The following 10 crystals of two elements were calculated with PBE+D4 in CP2K. The table gives their density of states near the Fermi level, density and formation energy.

```
crystal	structure	DOS within 0.2 eV of the Fermi level (states/eV per atom)	density (g/cm³)	formation energy (eV/atom)
ZnHg3	Cu3Au type	0.337	12.6	0.102
ZnHg3	I4/mmm	0.317	12.6	0.100
AuSe3	P4/mmm	0.440	8.4	0.071
BiS3	R3m	0.547	5.2	0.050
BiTe3	R3m	0.659	7.6	0.024
TeSe	P4/mmm	0.525	6.4	0.012
CuSe	P4_2/mmc	0.346	5.7	-0.005
Al4Cu	I4/mmm	0.328	3.9	-0.070
In2Te3	R-3m	0.273	6.7	-0.282
LaH2	fluorite	0.286	5.4	-0.743
```

Ranked by density, the crystals largely follow the same ranking in formation energy, but the match is not exact. In2Te3 is an exception to this: its density is higher than that of BiS3 (6.7 g/cm³ against 5.2 g/cm³), yet its formation energy is lower (-0.282 eV/atom against 0.050 eV/atom).